## Volume per atom and bulk modulus of crystals of space group P-6m2

For 15 crystals of space group P-6m2, the volume per atom and bulk modulus given here were calculated with PBEsol, using the unnamed plane-wave code.

```
crystal,volume per atom (Å³),bulk modulus (GPa)
CrMo3N4,9.329,378.2
Ag2AuPd,16.179,151.6
CrMoCN,8.983,371.0
RbSr2AsBr2,34.245,25.1
Y5GaN6,15.982,137.2
Mo2AlC,12.875,225.2
LuGaIn2O6,12.764,163.8
LiMg7,22.022,34.6
TiNbAlC,13.911,168.5
Zr5C2N3,12.523,220.9
TiNb2N3,10.283,314.5
W2MoN3,10.028,385.3
Zr2W3N5,10.769,326.2
TaNbN2,10.439,352.6
AlAg,16.388,100.1
```

Where the bulk modulus is higher, the volume per atom is mostly smaller. For W2MoN3 (bulk modulus 385.3 GPa, volume per atom 10.028 Å³) and CrMoCN (bulk modulus 371.0 GPa, volume per atom 8.983 Å³), the tendency fails: the higher bulk modulus belongs to W2MoN3, yet its volume per atom is larger. The volume per atom is largest for RbSr2AsBr2 and smallest for CrMoCN, with values of 34.245 Å³ and 8.983 Å³. The 8 crystals that contain nitrogen have a mean volume per atom of 11.042 Å³, and the others one of 18.341 Å³.